Defect formation energy, maximum shift of a host atom and outward shift of the neighbours of point defects in crystals that contain antimony

For 17 point defects in crystals that contain antimony, the defect formation energy, maximum shift of a host atom and outward shift of the neighbours given below were calculated with PBEsol using VASP.

| crystal | crystal structure | defect | defect formation energy (eV) | max. shift of a host atom (Å) | mean outward shift of neighbours (Å) |
|---|---|---|---|---|---|
| ZrCoSb | half-Heusler | Sb-on-Co antisite, cell of 24 atoms | 7.341 | 0.27 | 0.236 |
| AlGaSbP | P3m1 | Sb-on-P antisite, cell of 36 atoms | 0.397 | 0.24 | 0.202 |
| Ga3In2Sb2P3 | R3m | Sb-on-Ga antisite (next to 4 P), cell of 30 atoms | 1.481 | 0.32 | 0.197 |
| In3Au2Sb | R3m | Sb-on-Au antisite (next to 5 In and 3 Sb), +2% biaxial strain in the (0001) plane, cell of 24 atoms | 1.351 | 0.18 | 0.150 |
| Al3InSb2As2 | Pmm2 | In-on-As antisite (next to 2 Al and 2 In), cell of 32 atoms | 2.143 | 0.26 | 0.135 |
| Ga7Sb2As4P | R3m | As-on-Ga antisite (site 5 of 7), cell of 42 atoms | 1.969 | 0.14 | 0.123 |
| BiSb3Te6 | Cm | Bi-on-Sb antisite (site 3 of 3), cell of 30 atoms | -0.223 | 0.07 | 0.051 |
| FeNi6Sb | P4/mmm | Ni vacancy (next to 4 Fe and 8 Ni), cell of 31 atoms | 2.048 | 0.05 | -0.034 |
| BiSbTeSe2 | – | Se vacancy (next to 1 Bi and 2 Sb), sheet, cell of 19 atoms | 1.366 | 0.14 | -0.036 |
| Mg14AgSb | P-6m2 | Mg vacancy (next to 10 Mg and 2 Sb), cell of 31 atoms | 0.649 | 0.12 | -0.047 |
| BiSbTe3 | – | Bi-on-Te antisite (next to 2 Bi and 1 Sb), sheet, cell of 20 atoms | 1.045 | 0.12 | -0.088 |
| AlIn7Sb2As6 | Pm | As vacancy (site 6 of 6), cell of 31 atoms | 2.202 | 0.69 | -0.119 |
| Ga6Sb5As | Pm | Ga vacancy (site 2 of 6), cell of 23 atoms | 2.016 | 0.40 | -0.282 |
| Al2GaSb3 | P3m1 | Ga vacancy, cell of 23 atoms | 2.113 | 0.39 | -0.299 |
| Al5Sb2P3 | I-4m2 | Sb vacancy, cell of 29 atoms | 2.514 | 0.47 | -0.381 |
| SrZrPd2Sb2 | R3m | Zr vacancy, cell of 23 atoms | 3.273 | 1.46 | -0.390 |
| In4SbP3 | P-43m | In vacancy, cell of 31 atoms | 2.511 | 2.22 | -0.626 |

- A larger maximum shift of a host atom tends to go with a higher defect formation energy.
- The Sb-on-P antisite in AlGaSbP departs from this: its maximum shift of a host atom is larger than that of the Ni vacancy in FeNi6Sb (0.24 Å against 0.05 Å), yet its defect formation energy is lower (0.397 eV against 2.048 eV).
- The tendency likewise fails for the As vacancy in AlIn7Sb2As6 and the Sb-on-Co antisite in ZrCoSb, since the As vacancy in AlIn7Sb2As6 combines the larger maximum shift of a host atom, 0.69 Å against 0.27 Å, with a lower defect formation energy, 2.202 eV against 7.341 eV.
- Averaged over the 3 crystals that contain tellurium, the defect formation energy is 0.729 eV, compared with 2.286 eV for the rest.

All defects are neutral. Their energies are given for atoms exchanged with the pure elements.